10 films that contain oxygen, each with its density of states near the Fermi level and surface energy. The numbers come from my r2SCAN calculations in the unnamed code.

\begin{tabular}{lrrrr}
\hline
crystal & crystal structure & film & DOS within 0.2 eV of the Fermi level (states/eV per atom) & surface energy (J/m²) \\
\hline
InCu3O2(0001) & R-3m & 16.2 Å & 0.03 & 0.17 \\
VO2(101) & rutile & 9.5 Å & 0.27 & 0.97 \\
TiWO4(100) & I-4m2 & 7.8 Å & 0.14 & 0.99 \\
ScWO4(010) & Cmmm & 3.5 Å & 0.52 & 1.03 \\
LiTiO2(100) & I4\_1/amd & 8.1 Å & 0.25 & 1.12 \\
RuWO4(100) & Cmmm & 13.6 Å & 0.55 & 1.54 \\
Cd5HgO6(010) & C2/m & 5.0 Å & 0.28 & 1.56 \\
RuO2(110) & Pa-3 & 3.4 Å & 0.80 & 1.63 \\
IrO2(110) & I4\_1/amd & 4.1 Å & 0.75 & 2.07 \\
Nb4O5(001) & P4\_2/nmc & 9.6 Å & 0.35 & 2.15 \\
\hline
\end{tabular}

Of all entries, Nb4O5(001) has the highest surface energy (2.15 J/m²) and InCu3O2(0001) the lowest (0.17 J/m²). The density of states near the Fermi level and the surface energy tend to rise together in this table. One exception: ScWO4(010) has a higher density of states near the Fermi level than Cd5HgO6(010), 0.52 states/eV per atom against 0.28 states/eV per atom, but its surface energy is lower, 1.03 J/m² against 1.56 J/m². I also find RuWO4(100) and Nb4O5(001) out of line. With 0.55 states/eV per atom for RuWO4(100) and 0.35 states/eV per atom for Nb4O5(001), RuWO4(100) has the higher density of states near the Fermi level. Its surface energy, 1.54 J/m², is still lower than that of Nb4O5(001), 2.15 J/m².